## Films that contain boron: electron affinity, band gap and ionisation energy

The table below lists the electron affinity, band gap and ionisation energy of 6 films that contain boron, all calculated with PBE in VASP 6.6.1.

| crystal | crystal structure | film | electron affinity (eV) | band gap (eV) | ionisation energy (eV) |
|---|---|---|---|---|---|
| B2AsN(010) | C2/m | 5.3 Å | 4.965 | 0.3 | 5.246 |
| Ga2BAs3(100) | Imm2 | 7.6 Å | 4.344 | 0.6 | 4.915 |
| AlGaInBSb4(010) | Cm | 10.7 Å | 4.101 | 0.6 | 4.676 |
| AlBN2(010) | Cm | 4.1 Å | 3.572 | 1.3 | 4.841 |
| CsNa2BO3(100) | – | 9 Å, O at the surface | 2.310 | 1.6 | 3.956 |
| Rb3B3H8F4(001) | – | 10 Å, F at the surface | 1.062 | 5.3 | 6.350 |

On the whole, the electron affinity and the band gap move in opposite directions: where the electron affinity is larger, the band gap is usually smaller. No crystal here exceeds Rb3B3H8F4(001) in band gap, which reaches 5.3 eV, and none falls below B2AsN(010), at 0.3 eV.